This table covers 6 crystals of space group Fm-3m that contain oxygen. The columns give effective electron mass and minimum direct gap, calculated with r2SCAN in VASP 6.6.1. The structures used here come from a relaxation with PBEsol. That step came first. The mean atomic mass follows directly from the formula. It was not calculated.

```
crystal	electron mass (mₑ)	mean atomic mass (u)	minimum direct gap (eV)
SrCaHf2O6	0.499	58	4.3
BaSrHf2O6	0.483	68	4.2
BaSrZr2O6	0.506	50	3.8
La2TiZnO6	0.621	49	3.1
BaSrTi2O6	0.606	42	2.2
K2TaNbO6	0.418	45	2.2
```

The series BaSrTi2O6 2.2 eV, BaSrZr2O6 3.8 eV, BaSrHf2O6 4.2 eV replaces one element by the next one down its group. The minimum direct gap increases at each step. Where the minimum direct gap is larger, the mean atomic mass is mostly higher too. SrCaHf2O6 does not follow this. Its minimum direct gap is larger than that of BaSrHf2O6, 4.3 eV against 4.2 eV. Yet its mean atomic mass is lower: 58 u against 68 u. The calculations say nothing about whether each crystal can be made. Some of them exist only on paper.